**Surface energy and band gap computed for films with (010) faces**

Here are 8 films with (010) faces with their surface energy and band gap. The values were calculated with vdW-DF-cx, using SIESTA 5.4.2.

```
crystal	crystal structure	film	surface energy (J/m²)	band gap (eV)
ZrO2(010)	P2_1/c	10.5 Å	2.7	2.257
NiGe(010)	Pnma	3.5 Å	1.6	0.000
SiGeO4(010)	Cmmm	12.4 Å	1.4	1.849
TiSiO4(010)	Cmmm	12.6 Å	1.4	1.071
Ta2O5(010)	Cmmm	6.5 Å	1.0	1.792
CaZnF4(010)	Cmmm	3.5 Å	0.8	3.674
ZnWO4(010)	P2/c	11.6 Å	0.7	3.001
CdSb(010)	Pbca	4.1 Å	0.5	0.990
```

The surface energy is highest for ZrO2(010) (2.7 J/m²) and lowest for CdSb(010) (0.5 J/m²). If you sort the crystals by surface energy, the band gap jumps around without any clear trend.